# Crystals of space group I4mm: degree of spin polarisation near the Fermi level, density of states near the Fermi level and maximum atomic spin moment

This table gathers the degree of spin polarisation near the Fermi level, density of states near the Fermi level and maximum atomic spin moment of 7 crystals of space group I4mm, all computed at the PBEsol level with VASP.

| crystal | degree of spin polarisation (%) | DOS within 0.2 eV of the Fermi level (states/eV per atom) | max. spin moment of an atom (μB) |
|---|---|---|---|
| SrCdRuO4 | 8.2 | 0.45 | 0.12 |
| CoAgRu | 5.2 | 1.14 | 0.18 |
| ScVHg | 22.9 | 0.94 | 0.60 |
| CoNiMo | 24.7 | 1.17 | 0.78 |
| HfRuPb2O6 | 80.1 | 0.30 | 1.35 |
| ZrTi3CrN5 | 11.4 | 0.37 | 2.33 |
| SrCrInO4 | 74.8 | 0.26 | 2.46 |

The highest degree of spin polarisation near the Fermi level in the table belongs to HfRuPb2O6 (80.1 %), the lowest to CoAgRu (5.2 %). As a rule, though not without exceptions, the degree of spin polarisation near the Fermi level rises with the maximum atomic spin moment. The trend fails for ZrTi3CrN5 against CoNiMo: ZrTi3CrN5 leads in maximum atomic spin moment (2.33 μB against 0.78 μB), but its degree of spin polarisation near the Fermi level is lower (11.4 % against 24.7 %). Separating out the 3 crystals that contain oxygen gives an average degree of spin polarisation near the Fermi level of 54.4 % for this group and 16.1 % for all others.